# Effective hole mass, transverse speed of sound and elastic constant C11 across crystals that contain lead

Here we have 7 crystals that contain lead. For each one, the effective hole mass, transverse speed of sound and elastic constant C11 were calculated with PBEsol in GPAW.

| crystal | hole mass (mₑ) | transverse speed of sound (km/s) | C11 (GPa) |
|---|---|---|---|
| CsPbI3 (cubic perovskite) | 0.11 | 1.24 | 42.95 |
| Cs2CdPbCl6 (Fm-3m) | 0.55 | 1.65 | 57.17 |
| RbPbI3 (cubic perovskite) | 0.11 | 1.24 | 43.58 |
| Ba3PbS4 (Pm-3m) | 0.22 | 2.26 | 111.99 |
| TaPbNO2 (P4/mmm) | 0.30 | 3.22 | 421.70 |
| Si3PbC4 (P3m1) | 0.58 | 4.73 | 373.53 |
| CsPbBr3 (cubic perovskite) | 0.13 | 1.36 | 52.36 |

Now compare the effective hole mass with the transverse speed of sound. Crystals whose effective hole mass is larger mostly have a higher transverse speed of sound too. This is a tendency, not a strict rule. Cs2CdPbCl6 and Ba3PbS4 break the pattern. The effective hole mass of Cs2CdPbCl6 is larger: 0.55 mₑ against 0.22 mₑ. But its transverse speed of sound is lower: 1.65 km/s against 2.26 km/s.